Calculated work function and density of states near the Fermi level for films that contain strontium

We calculated the work function and density of states near the Fermi level of 9 films that contain strontium with PBEsol, using GPAW 26.7.0, and the results are collected in the table.

```
crystal              crystal structure                     film  work function (eV)  DOS within 0.2 eV of the Fermi level (states/eV per atom)
Sr5Al3Cu2Ge5(11-20)                  –  11 Å, Cu at the surface               3.420                                                        0.3
SrCa2Si6(11-20)                      –  12 Å, Sr at the surface               3.495                                                        0.2
Sr3CaZn2P3Br3(110)                   –   9 Å, Zn at the surface               4.081                                                        0.5
SrScSi2Sn2(010)                   Amm2                    4.2 Å               3.284                                                        0.6
Sr3La2Si10(11-20)                    –  10 Å, La at the surface               3.873                                                        0.4
Ba4Sr(100)                           –  11 Å, Ba at the surface               2.359                                                        1.3
SrLaCd2(110)                         –  11 Å, La at the surface               3.165                                                        0.9
SrCd(110)                            –  11 Å, Sr at the surface               2.869                                                        0.9
Sr5Al12Ga8(100)                      –  11 Å, Ga at the surface               3.695                                                        0.4
```

On the whole, crystals with a larger work function have a lower density of states near the Fermi level, though there are exceptions. One exception is Sr3CaZn2P3Br3(110) compared with Sr5Al3Cu2Ge5(11-20). Although the work function of Sr3CaZn2P3Br3(110) is larger, at 4.081 eV against 3.420 eV, its density of states near the Fermi level of 0.5 states/eV per atom is higher than the 0.3 states/eV per atom of Sr5Al3Cu2Ge5(11-20).